This table covers 10 crystals of three elements. For each, it gives the mean nearest-neighbour distance and formation energy. We calculated them with PBEsol in the unnamed code.

| crystal | mean nearest-neighbour distance (Å) | formation energy (eV/atom) |
|---|---|---|
| Sn3Se2S (C2/m) | 2.92 | −0.449 |
| BaCr2As2 (I4/mmm) | 2.61 | −0.450 |
| MgCuO2 (Amm2) | 1.99 | −1.605 |
| AgSbS (Pnma) | 2.46 | −0.068 |
| ZnCd2S3 (C2) | 2.40 | −0.698 |
| GaIn3Sb4 (Pm) | 2.74 | −0.067 |
| In2SnPb (I-42d) | 3.02 | 0.058 |
| YNbO4 (C2/m) | 1.97 | −3.151 |
| KErH2 (P-3m1) | 2.55 | −0.226 |
| InAgSe2 (P3m1) | 2.58 | −0.295 |

In2SnPb has the highest formation energy in the table, 0.058 eV/atom. YNbO4 has the lowest, −3.151 eV/atom. The formation energy and the mean nearest-neighbour distance tend to rise together. A higher formation energy usually goes with a larger mean nearest-neighbour distance.

AgSbS and Sn3Se2S break the pattern. The formation energy is −0.068 eV/atom for AgSbS and −0.449 eV/atom for Sn3Se2S. The mean nearest-neighbour distance is 2.46 Å for AgSbS and 2.92 Å for Sn3Se2S, so that of AgSbS is smaller. The 3 crystals that contain indium have a mean formation energy of −0.101 eV/atom. The others have a mean of −0.950 eV/atom.